This table contains calculated band gap and effective electron mass for 10 crystals that contain barium. Method: LDA. Code: VASP. The atomic positions and cell shapes come from an earlier relaxation with PBE. The mean atomic mass is not a calculated result. It follows from the chemical formula.

\begin{tabular}{lrrr}
\hline
crystal & band gap (eV) & electron mass (mₑ) & mean atomic mass (u) \\
\hline
Ba3ZrTiSnO9 (Amm2) & 2.49 & 1.787 & 54.25 \\
BaSr2Hf4PbO12 (I4/mmm) & 3.32 & 0.791 & 71.29 \\
BaZr2PbO6 (Amm2) & 3.32 & 0.628 & 62.30 \\
BaTiO3 (cubic perovskite) & 1.62 & 0.572 & 46.64 \\
Ba4Zr5PbO15 (Cmmm) & 3.12 & 0.522 & 58.10 \\
BaHfAl2O6 (R32) & 2.98 & 0.515 & 46.58 \\
BaSrZr2O6 (Pmma) & 3.07 & 0.491 & 50.34 \\
BaSrHf2O6 (Cmmm) & 3.42 & 0.483 & 67.79 \\
Ba6SiGeO10 (I-42m) & 2.92 & 0.442 & 60.26 \\
BaSrTiSnO6 (Pmmm) & 2.37 & 0.396 & 48.75 \\
\hline
\end{tabular}

A larger band gap mostly goes with a higher mean atomic mass in these crystals. Counter to this, BaHfAl2O6 combines a larger band gap than Ba3ZrTiSnO9 (2.98 eV against 2.49 eV) with a lower mean atomic mass (46.58 u against 54.25 u). The 3 crystals that contain titanium have a mean band gap of 2.16 eV, the remaining ones 3.16 eV. Band gaps calculated with LDA are usually smaller than measured ones.